## Table of substitution energy and maximum gap near the Fermi level for phosphorus-doped crystals that contain sulfur

The table below lists the substitution energy and maximum gap near the Fermi level of 14 phosphorus-doped crystals that contain sulfur, which we calculate with PBE+D3(BJ) in GPAW.

\begin{tabular}{lrrrr}
\hline
crystal & crystal structure & defect & substitution energy (eV) & max. gap near the Fermi level (eV) \\
\hline
W2TeS3 & P3m1 & P-doped, cell of 24 atoms & 1.50 & 0.215 \\
MoS2 & P6\_3/mmc & P-doped, +1.5\% biaxial strain in the (0001) plane, cell of 24 atoms & 1.67 & 0.266 \\
ZrHfS4 & P-3m1 & P-doped, +1.5\% biaxial strain in the (0001) plane, cell of 24 atoms & 2.77 & 0.313 \\
SnSeS & Cm & P-doped, cell of 24 atoms & 1.74 & 0.325 \\
Sb2TeSeS & R3m & P-doped, −1.5\% biaxial strain in the (0001) plane, cell of 35 atoms & 1.23 & 0.328 \\
MoSeS & Cm & P-doped, cell of 24 atoms & 1.59 & 0.372 \\
ZrHfSeS3 & Pm & P-doped, cell of 24 atoms & 2.63 & 0.387 \\
W3MoSe4S4 & P-6m2 & P-doped, cell of 36 atoms & 1.28 & 0.438 \\
W4Se5S3 & Cm & P-doped, cell of 24 atoms & 1.77 & 0.522 \\
WSeS & C2/m & P-doped, cell of 24 atoms & 1.17 & 0.565 \\
W4TeS7 & P3m1 & P-doped, cell of 36 atoms & 1.50 & 0.567 \\
W3MoSe2S6 & Pm & P-doped, cell of 24 atoms & 1.62 & 0.612 \\
Sb4Se3S3 & Pm & P-doped, cell of 40 atoms & 1.67 & 0.736 \\
Al2SeS & P-6m2 & P-doped, cell of 32 atoms & 2.13 & 0.921 \\
\hline
\end{tabular}

The table places P-doped ZrHfS4 at one end of the substitution energy range, with 2.77 eV, and P-doped WSeS at the other, with 1.17 eV. Sorting by maximum gap near the Fermi level does not bring the substitution energy values into any clear order. For the 6 crystals that contain tungsten, the mean substitution energy is 1.47 eV. For all others it is 1.93 eV. All defects here carry no charge. We take their energies for atoms exchanged with the pure elements.